For 16 crystals that contain palladium we calculated the Poisson's ratio and volume per atom with EAM, using LAMMPS. The results are collected in the table below.

```
crystal	structure	Poisson's ratio	volume per atom (Å³)
Co2Ni4Pd	R-3m	0.3262	11.668
Fe2CoNi4Pd	Pmma	0.3342	11.708
Fe4Co3Pd	Cmmm	0.3414	11.762
FeNi2Pd	P4/mmm	0.3402	12.255
Ni2Pd	Immm	0.3455	12.412
Co2Ni3Pd2Pt	Pmm2	0.3570	12.424
Co10AgPd3	Pm	0.3495	12.575
Co2PdPt	Pmmm	0.3646	12.967
Co2PdPt	P2_1/m	0.3740	13.007
FeCoPd2	Heusler	0.4197	13.102
NiPd	Fd-3m	0.3577	13.205
Fe2CoPd3	Amm2	0.3721	13.277
FeCoPd4	Cm	0.3728	13.781
FePdPt2	Pmmm	0.3800	13.815
FePd4	R-3m	0.3699	14.173
TiPd	CsCl type	0.4074	16.766
```

Broadly speaking, the Poisson's ratio follows the volume per atom: where one is larger, the other is usually higher. The comparison of FePd4 with FeCoPd2 runs counter to this trend. Although FePd4 has the larger volume per atom of the two (14.173 Å³ against 13.102 Å³), its Poisson's ratio is lower (0.3699 against 0.4197).

TiPd shows the largest volume per atom (16.766 Å³) and Co2Ni4Pd the smallest (11.668 Å³). The mean volume per atom is 12.279 Å³ for the 6 crystals that contain nickel and 13.522 Å³ for those that do not.